Crystals of space group Pn-3m: mean nearest-neighbour distance, formation energy and density

The table lists the mean nearest-neighbour distance, formation energy and density of 8 crystals of space group Pn-3m, calculated with r2SCAN in VASP. The mean atomic mass is taken from the formula, so it is not an output of the calculations.

| crystal | mean nearest-neighbour distance (Å) | formation energy (eV/atom) | mean atomic mass (u) | density (g/cm³) |
|---|---|---|---|---|
| Na3LiO2 | 2.3070 | −1.4737 | 18 | 2.37 |
| Mg3As2 | 2.6655 | −0.6209 | 45 | 3.17 |
| Ru2Si3Ge | 2.4676 | −0.1378 | 60 | 6.44 |
| Co2SiGe3 | 2.3918 | −0.0991 | 61 | 7.17 |
| Cd3As2 | 2.7658 | −0.0014 | 97 | 6.21 |
| Cu3As2 | 2.4055 | 0.1469 | 68 | 6.60 |
| Zn3Bi2 | 2.8084 | 0.2585 | 123 | 7.48 |
| Sn3P2 | 2.8405 | 0.3783 | 84 | 4.92 |

Sn3P2 has the highest formation energy in the table, 0.3783 eV/atom, and Na3LiO2 has the lowest, −1.4737 eV/atom. Crystals with a higher mean atomic mass mostly have a higher formation energy as well. Compared with Cu3As2, Cd3As2 has a higher mean atomic mass (97 u against 68 u) but a lower formation energy (−0.0014 eV/atom against 0.1469 eV/atom), which runs against the trend.